We calculated density of states near the Fermi level and maximum atomic spin moment for 9 point defects in crystals that contain cobalt with HSE06, running the unnamed code. The values follow. The structures used here had been relaxed with PBEsol.

```
crystal   crystal structure                                       defect  DOS within 0.4 eV of the Fermi level (states/eV per atom)  max. spin moment of an atom (μB)
CoSi              CsCl type                   Ga-doped, cell of 32 atoms                                                      0.097                              1.08
NbAlCo2             Heusler          Al-on-Nb antisite, cell of 32 atoms                                                      0.290                              1.38
TaAlCo2             Heusler                   Pb-doped, cell of 32 atoms                                                      0.138                              1.40
HfCo2Sn             Heusler                   Fe-doped, cell of 32 atoms                                                      0.347                              1.64
In2CoAu2               P3m1  middle pair of Cu dopants, cell of 30 atoms                                                      0.237                              2.02
Co                      fcc                   Rh-doped, cell of 27 atoms                                                      0.417                              2.02
Co3Rh            Cu3Au type                   Nb-doped, cell of 32 atoms                                                      0.360                              2.16
TaCo2           cubic Laves                    V-doped, cell of 24 atoms                                                      0.676                              2.17
MnAlCo2             Heusler                   Ir-doped, cell of 32 atoms                                                      0.402                              3.51
```

At the ends of the density of states near the Fermi level range stand Ga-doped CoSi, with 0.097 states/eV per atom, and V-doped TaCo2, with 0.676 states/eV per atom. Broadly, maximum atomic spin moment rises with density of states near the Fermi level. Fe-doped HfCo2Sn and In2CoAu2 (middle pair of Cu dopants) go against this tendency. The density of states near the Fermi level of Fe-doped HfCo2Sn is 0.347 states/eV per atom and that of In2CoAu2 (middle pair of Cu dopants) is 0.237 states/eV per atom, but the maximum atomic spin moment of Fe-doped HfCo2Sn, 1.64 μB, is smaller than that of In2CoAu2 (middle pair of Cu dopants), 2.02 μB.